Here are 9 films that contain arsenic. The band gap, electron affinity and ionisation energy in each row come from PBE calculations run in SIESTA 5.4.2. Before these calculations, the structures had been relaxed with r2SCAN.

\begin{tabular}{lrrrrr}
\hline
crystal & crystal structure & film & band gap (eV) & electron affinity (eV) & ionisation energy (eV) \\
\hline
Al4GaSb4As(010) & Cm & 6.5 Å & 0.19 & 4.644 & 4.83 \\
GaInBiAs(11-20) & R3m & 13.2 Å & 0.34 & 3.892 & 4.23 \\
IrAs2(010) & P2\_1/c & 6.1 Å & 0.50 & 4.491 & 4.99 \\
AlGaIn4As6(010) & Cm & 12.6 Å & 0.83 & 3.931 & 4.76 \\
AlGa2Sb2As(11-20) & P3m1 & 8.5 Å & 0.88 & 3.767 & 4.65 \\
AlAs(110) & zinc blende & 18.1 Å & 1.01 & 4.196 & 5.21 \\
AlIn2SbAs2(010) & Imm2 & 4.3 Å & 1.11 & 3.484 & 4.60 \\
In3AsP2(100) & Imm2 & 8.4 Å & 1.30 & 3.695 & 5.00 \\
Al2AsP(110) & Pmn2\_1 & 3.4 Å & 2.67 & 2.899 & 5.57 \\
\hline
\end{tabular}

Crystals with a larger electron affinity mostly have a smaller band gap. GaInBiAs(11-20) and AlAs(110) are one counterexample. The electron affinity of AlAs(110) (4.196 eV) is larger than that of GaInBiAs(11-20) (3.892 eV), but the band gap of AlAs(110) (1.01 eV) is larger than that of GaInBiAs(11-20) (0.34 eV). If we group by whether the crystals contain gallium, the 4 that do average 0.56 eV in band gap, and the others 1.32 eV. The band gap ranges from 0.19 eV for Al4GaSb4As(010) up to 2.67 eV for Al2AsP(110).